Computed electronic permittivity, shear modulus and elastic constant C44 of crystals that contain barium

Recorded below are the electronic permittivity, shear modulus and elastic constant C44 of 14 crystals that contain barium. Every value was calculated with PBE using VASP.

```
crystal            structure  electronic relative permittivity  shear modulus (GPa)  C44 (GPa)
BaSr2Ti3O9             P-3m1                              6.48               107.09     103.10
BaMgSe2                 R-3m                              6.40                20.31      25.97
BaTiO3      cubic perovskite                              6.80               106.43     120.46
BaMg2P2                P-3m1                              8.39                37.83      42.43
BaCaHf2O6             P4/mmm                              4.53                91.29      68.96
BaNbAsO6                P312                              4.08                37.91      30.87
BaLiPdH3            P6_3/mmc                              6.67                16.63       8.25
Ba2TiO4               I4/mmm                              5.19                54.72      43.30
Ba2TaInO6             P4/mmm                              4.90                79.00      70.11
BaBe3O4                P-62c                              3.35                76.01      55.88
BaSe               rock salt                              5.30                21.46      15.77
Ba2SnO4               I4/mmm                              4.36                51.28      42.96
BaTe               rock salt                              5.91                16.61      11.28
BaMg2As2               P-3m1                              9.31                33.01      36.83
```

The electronic permittivity and the shear modulus show no evident connection here.